Using VASP 6.6.1, I obtained the density, band gap, lattice parameter c and mean nearest-neighbour distance of 6 crystals of space group I4/mcm that contain silver at the r2SCAN level. These calculated values are listed in the table.

\begin{tabular}{lrrrr}
\hline
crystal & density (g/cm³) & band gap (eV) & c (Å) & mean nearest-neighbour distance (Å) \\
\hline
Th2Ag & 11.28 & 0.0 & 5.79 & 3.12 \\
CsAgF3 & 5.66 & 0.0 & 8.73 & 2.32 \\
AgAuI2 & 8.23 & 0.0 & 7.28 & 2.98 \\
InAgSe2 & 6.63 & 0.2 & 6.71 & 2.76 \\
CuAgI2 & 6.51 & 0.5 & 7.32 & 2.96 \\
InAgI2 & 5.83 & 1.1 & 7.67 & 3.07 \\
\hline
\end{tabular}

Of the crystals in the table, CsAgF3 has the largest lattice parameter c, 8.73 Å, and Th2Ag has the smallest, 5.79 Å. On the whole, the density falls as the lattice parameter c rises: where the lattice parameter c is larger, the density is mostly lower. An exception is AgAuI2: its lattice parameter c of 7.28 Å is larger than that of InAgSe2 (6.71 Å), but its density is higher, 8.23 g/cm³ compared with 6.63 g/cm³.